The table lists volume per atom and formation energy for 18 crystals that contain titanium. I calculated all values with PBE in SIESTA 5.4.2.

```json
[
  {"crystal": "TiAl8Pt3", "structure": "C222", "volume per atom (Å³)": 17.0, "formation energy (eV/atom)": -0.459},
  {"crystal": "Ti2Al3", "structure": "R-3m", "volume per atom (Å³)": 17.0, "formation energy (eV/atom)": -0.113},
  {"crystal": "TiTaAlRu", "structure": "P4mm", "volume per atom (Å³)": 16.2, "formation energy (eV/atom)": -0.323},
  {"crystal": "HfTi4Ta5Si6", "structure": "Amm2", "volume per atom (Å³)": 15.9, "formation energy (eV/atom)": -0.689},
  {"crystal": "Zr2TiNbSi8", "structure": "Pmm2", "volume per atom (Å³)": 15.8, "formation energy (eV/atom)": -0.573},
  {"crystal": "Hf2Ti4CN", "structure": "P-3m1", "volume per atom (Å³)": 15.2, "formation energy (eV/atom)": -0.748},
  {"crystal": "Ti2TaRuSi4", "structure": "Pmmm", "volume per atom (Å³)": 14.8, "formation energy (eV/atom)": -0.402},
  {"crystal": "TiRu", "structure": "CsCl type", "volume per atom (Å³)": 14.7, "formation energy (eV/atom)": -0.765},
  {"crystal": "TiNiSi", "structure": "half-Heusler", "volume per atom (Å³)": 14.5, "formation energy (eV/atom)": -0.760},
  {"crystal": "Ti5Ni2PdSi8", "structure": "Pm", "volume per atom (Å³)": 14.3, "formation energy (eV/atom)": -0.532},
  {"crystal": "Ti3CoSi4", "structure": "Pm", "volume per atom (Å³)": 14.2, "formation energy (eV/atom)": -0.560},
  {"crystal": "TiWSi4", "structure": "Cmme", "volume per atom (Å³)": 14.0, "formation energy (eV/atom)": -0.391},
  {"crystal": "Ba2TiSnO6", "structure": "P4/mmm", "volume per atom (Å³)": 14.0, "formation energy (eV/atom)": -2.682},
  {"crystal": "TiTaPb2O6", "structure": "P4/mmm", "volume per atom (Å³)": 13.2, "formation energy (eV/atom)": -2.290},
  {"crystal": "KYTi2O6", "structure": "P4/mmm", "volume per atom (Å³)": 11.8, "formation energy (eV/atom)": -3.165},
  {"crystal": "TiO2", "structure": "Pbca", "volume per atom (Å³)": 11.0, "formation energy (eV/atom)": -3.126},
  {"crystal": "TiVO4", "structure": "Cmmm", "volume per atom (Å³)": 10.4, "formation energy (eV/atom)": -2.749},
  {"crystal": "TiWN2", "structure": "P4/mmm", "volume per atom (Å³)": 10.0, "formation energy (eV/atom)": -0.969}
]
```

Crystals with a higher formation energy mostly have a larger volume per atom too. One exception: TiWSi4 has a higher formation energy than Hf2Ti4CN, -0.391 eV/atom against -0.748 eV/atom, but its volume per atom is smaller, 14.0 Å³ against 15.2 Å³. 5 crystals contain oxygen. Their formation energy averages -2.802 eV/atom, against -0.560 eV/atom for the remaining ones.